The table below lists the ionisation energy and minimum direct gap of 9 films with (11-20) faces that contain tellurium, calculated with r2SCAN in the unnamed plane-wave code.

```
crystal,crystal structure,film,ionisation energy (eV),minimum direct gap (eV)
Cd4TeS3(11-20),R-3m,7.8 Å,5.248,0.6
ZnTe(11-20),P6_422,7.1 Å,4.943,0.9
GeSn4Te4Se(11-20),R3m,8.7 Å,4.808,1.0
PbTe(11-20),NiAs type,13.5 Å,4.594,1.0
HgZnTe2(11-20),R3m,6.7 Å,5.294,1.4
CdHg2Te2Se(11-20),P3m1,4.6 Å,5.427,1.8
Cd2TeSe(11-20),P3m1,9.1 Å,5.846,1.9
MgZnHgTe3(11-20),P3m1,4.5 Å,5.655,2.4
Mg2Zn3TeSe4(11-20),R3m,8.2 Å,6.036,2.6
```

Crystals with a higher ionisation energy mostly had a larger minimum direct gap as well, though not in every case. The trend did not hold for Cd4TeS3(11-20) and PbTe(11-20): Cd4TeS3(11-20) had the higher ionisation energy (5.248 eV, against 4.594 eV for PbTe(11-20)), but its minimum direct gap, 0.6 eV, was smaller than that of PbTe(11-20), 1.0 eV. Mg2Zn3TeSe4(11-20) came out with the highest ionisation energy, 6.036 eV, while PbTe(11-20) had the lowest ionisation energy, 4.594 eV.